### Computed values of work function, mean nearest-neighbour distance, density of states near the Fermi level and surface energy for films that contain fluorine

Calculations with PBEsol in the unnamed plane-wave code gave the work function, mean nearest-neighbour distance, density of states near the Fermi level and surface energy of 8 films that contain fluorine, which are collected in this table.

```
crystal	crystal structure	film	work function (eV)	mean nearest-neighbour distance (Å)	DOS within 0.2 eV of the Fermi level (states/eV per atom)	surface energy (J/m²)
Rb2AgPdF6(100)	I4/mmm	12.2 Å	5.35	2.198	0.33	0.35
CsAgF3(100)	I4/mcm	6.3 Å	6.25	2.212	0.19	0.26
Ba6NO3F2(010)	C2/m	5.9 Å	1.98	2.561	0.37	0.49
Co2NF(010)	C2/m	5.7 Å	5.44	1.828	0.91	0.37
K2RhF6(10-10)	P-3m1	4.9 Å	5.04	2.090	0.80	0.21
LiCu2F5(001)	Cmcm	9.7 Å	7.39	1.880	0.26	0.26
Sr2Fe2Se2OF2(100)	I4/mmm	8.0 Å	3.46	2.286	0.53	0.72
Cs2NF(100)	Imm2	5.6 Å	1.57	2.475	1.27	-1.13
```

The calculated work function was largest for LiCu2F5(001) (7.39 eV) and smallest for Cs2NF(100) (1.57 eV). Where the mean nearest-neighbour distance was larger, the work function was usually smaller.

CsAgF3(100) and K2RhF6(10-10) went against this. With a mean nearest-neighbour distance of 2.212 Å, CsAgF3(100) exceeded K2RhF6(10-10), at 2.090 Å, yet the work function of CsAgF3(100) was 6.25 eV and thus larger than the 5.04 eV of K2RhF6(10-10). Splitting the table into the 3 crystals that contain nitrogen and the rest gave mean work functions of 3.00 eV and 5.50 eV.